## Table of mean nearest-neighbour distance and Young's modulus for crystals that contain hydrogen

The values in the following table are the mean nearest-neighbour distance and Young's modulus of 8 crystals that contain hydrogen. I obtained them from LDA calculations carried out in Quantum ESPRESSO 7.5.

```
crystal	structure	mean nearest-neighbour distance (Å)	Young's modulus (GPa)
VH2	fluorite	1.79	256.9
NbH2	fluorite	1.95	220.3
LiH	rock salt	1.96	104.9
BaLiH3	cubic perovskite	2.11	102.7
HfH2	I4/mmm	2.02	104.8
LiPbH3	cubic perovskite	2.00	56.7
LiSrH3	cubic perovskite	2.00	120.7
ZrH2	I4/mmm	2.05	99.0
```

A higher Young's modulus mostly goes with a smaller mean nearest-neighbour distance in this table. The mean nearest-neighbour distance of BaLiH3 is larger than that of LiPbH3 (2.11 Å against 2.00 Å), even though BaLiH3 has the higher Young's modulus (102.7 GPa against 56.7 GPa). I find the largest mean nearest-neighbour distance for BaLiH3 and the smallest for VH2, at 2.11 Å and 1.79 Å respectively.